**Density of states near the Fermi level and Fermi velocity for crystals that contain sodium**

The following 8 crystals that contain sodium are listed with their density of states near the Fermi level and Fermi velocity, as calculated in VASP with LAK. The calculations use structures relaxed earlier with PBEsol. Unlike the other values, the mean atomic mass is not computed. It is derived from the formula.

```
crystal         mean atomic mass (u)  DOS within 0.2 eV of the Fermi level (states/eV per atom)  mean Fermi velocity (×10⁵ m/s)
NaTiSe2 (R-3m)                 57.20                                                       0.33                             2.4
NaInO (P4/mmm)                 51.27                                                       0.17                             7.6
NaSn2 (Fmmm)                   86.80                                                       0.40                             9.9
NaCdO2 (R-3m)                  41.85                                                       1.35                             1.1
NaHg2 (P6/mmm)                141.39                                                       0.31                             9.9
NaTiO2 (R-3m)                  25.71                                                       0.51                             3.1
NaTiS2 (R-3m)                  33.74                                                       0.63                             3.1
NaSn2 (I4/mmm)                 86.80                                                       0.44                             8.9
```

The 3 crystals that contain titanium have a mean Fermi velocity of 2.9 ×10⁵ m/s, the others one of 7.5 ×10⁵ m/s. Mean atomic mass and Fermi velocity tend to rise together: where mean atomic mass is higher, Fermi velocity is mostly higher. NaCdO2 and NaTiO2 depart from this. The mean atomic mass of NaCdO2 is higher (41.85 u against 25.71 u), but its Fermi velocity is lower (1.1 ×10⁵ m/s against 3.1 ×10⁵ m/s).